**Results for films with (11-20) faces: density of states near the Fermi level and work function**

The table lists 11 films with (11-20) faces with their density of states near the Fermi level and work function. All values were calculated with PBEsol in SIESTA. These calculations start from structures relaxed with a different method, PBE.

\begin{tabular}{lrrrr}
\hline
crystal & crystal structure & film & DOS within 0.2 eV of the Fermi level (states/eV per atom) & work function (eV) \\
\hline
Ni2PtSi6(11-20) & P-3m1 & 5.9 Å & 0.5 & 4.88 \\
Al3NiPt(11-20) & P3m1 & 4.1 Å & 0.5 & 4.58 \\
NiPd(11-20) & R-3m & 9.4 Å & 1.7 & 4.46 \\
FeSb(11-20) & NiAs type & 4.0 Å & 1.4 & 4.35 \\
Ru(11-20) & hcp & 5.4 Å & 1.6 & 4.34 \\
Al3Cu(11-20) & R-3m & 5.7 Å & 0.4 & 4.03 \\
MoN(11-20) & WC type & 4.3 Å & 0.7 & 4.01 \\
RuMo(11-20) & R-3m & 6.9 Å & 1.2 & 4.00 \\
LiHfGa(11-20) & P-6m2 & 11.0 Å & 1.0 & 3.69 \\
ScTaC2(11-20) & R-3m & 4.8 Å & 0.5 & 3.60 \\
HfTiN2(11-20) & P-6m2 & 7.6 Å & 0.6 & 3.33 \\
\hline
\end{tabular}

Here the work function and the density of states near the Fermi level seem unrelated. Neither tracks the other in a clear way. The work function of Al3Cu(11-20) is 4.03 eV, close to the 4.00 eV of RuMo(11-20). The density of states near the Fermi level, however, is 0.4 states/eV per atom for Al3Cu(11-20) and 1.2 states/eV per atom for RuMo(11-20). The highest density of states near the Fermi level belongs to NiPd(11-20), at 1.7 states/eV per atom. The lowest belongs to Al3Cu(11-20), at 0.4 states/eV per atom.